Crystals that contain molybdenum: formation energy, density and volume per atom

The table below lists the formation energy, density and volume per atom of 10 crystals that contain molybdenum, calculated with PBE in SIESTA 5.4.2. The mean atomic mass listed in the table is not a result of the calculations but follows directly from the chemical formula.

| crystal | structure | formation energy (eV/atom) | mean atomic mass (u) | density (g/cm³) | volume per atom (Å³) |
|---|---|---|---|---|---|
| CaMoPb2O6 | Fm-3m | −1.9567 | 64.64 | 7.373 | 14.6 |
| Ti2MoCN2 | Imm2 | −1.2045 | 38.62 | 6.407 | 10.0 |
| HfMoS4 | Cmmm | −0.9451 | 67.11 | 5.331 | 20.9 |
| VMoP2 | P3m1 | −0.7481 | 52.21 | 6.149 | 14.1 |
| NbCr2MoN2 | P4mm | −0.6328 | 53.48 | 8.044 | 11.0 |
| TaMoSi2Ge2 | Cm | −0.2600 | 79.72 | 8.737 | 15.2 |
| TiMo3 | Fm-3m | −0.1220 | 83.93 | 8.819 | 15.8 |
| WMoC | R3m | −0.0734 | 97.27 | 12.870 | 12.5 |
| TiMo | CsCl type | −0.0376 | 71.91 | 7.485 | 16.0 |
| YTaW3Mo | R3m | 0.0994 | 152.89 | 13.566 | 18.7 |

Among these crystals, the formation energy is highest for YTaW3Mo (0.0994 eV/atom) and lowest for CaMoPb2O6 (−1.9567 eV/atom). The mean atomic mass and the formation energy tend to increase together: crystals with a higher mean atomic mass mostly show a higher formation energy. CaMoPb2O6 departs from this tendency: its mean atomic mass is higher than that of VMoP2 (64.64 u against 52.21 u), yet its formation energy is lower (−1.9567 eV/atom against −0.7481 eV/atom).